Calculated mean nearest-neighbour distance and surface energy of films that contain scandium

We begin with a table of 8 films that contain scandium. It shows the mean nearest-neighbour distance and surface energy of each crystal, calculated in MACE with MACE-MPA-0.

| crystal | crystal structure | film | mean nearest-neighbour distance (Å) | surface energy (J/m²) |
|---|---|---|---|---|
| Sc2GaN3(001) | I4/mmm | 6.6 Å | 2.0463 | 1.097 |
| LuScO3(001) | C2/m | 11.7 Å | 2.1084 | 0.850 |
| Sc3In2N5(010) | Immm | 6.9 Å | 2.2399 | 1.084 |
| ScBS3(100) | I-4m2 | 3.4 Å | 2.0378 | 0.390 |
| LaScSb(100) | I4/mmm | 4.5 Å | 3.0545 | 0.858 |
| Sc3AlN4(11-20) | R-3m | 6.2 Å | 1.9885 | 2.125 |
| ScRh(110) | CsCl type | 6.8 Å | 2.7490 | 1.540 |
| Na3ScCl6(010) | P2_1/c | 7.2 Å | 2.5128 | 0.247 |

If we compare surface energy and mean nearest-neighbour distance, no consistent pattern emerges in this set.